Selected crystals that contain bismuth and their calculated Debye temperature and bulk modulus

Listed below are 8 crystals that contain bismuth together with their Debye temperature and bulk modulus. These quantities were computed with r2SCAN, and the calculations were run in the unnamed plane-wave code.

| crystal | structure | elastic Debye temperature (K) | bulk modulus (GPa) |
|---|---|---|---|
| Cs2InBiBr6 | Fm-3m | 124.0 | 16.3 |
| NaMgBi | P4/nmm | 192.4 | 26.4 |
| AlCdBiTe | R3m | 188.8 | 42.1 |
| AlGaBi2 | P3m1 | 201.3 | 43.6 |
| IrBi3 | Im-3 | 215.1 | 85.3 |
| La4Pt4Bi3Sb | P-43m | 197.9 | 86.3 |
| NaBiO3 | R3c | 419.9 | 108.5 |
| BiVO4 | P4/nbm | 374.7 | 136.5 |

The values of the Debye temperature span the interval between 124.0 K, found for Cs2InBiBr6, and 419.9 K, found for NaBiO3. Crystals with a higher bulk modulus generally have a higher Debye temperature as well, although the relation is not strict. One deviation concerns AlCdBiTe and NaMgBi. The bulk modulus is higher for AlCdBiTe, at 42.1 GPa against 26.4 GPa, but the Debye temperature of AlCdBiTe, 188.8 K, is lower than that of NaMgBi, 192.4 K.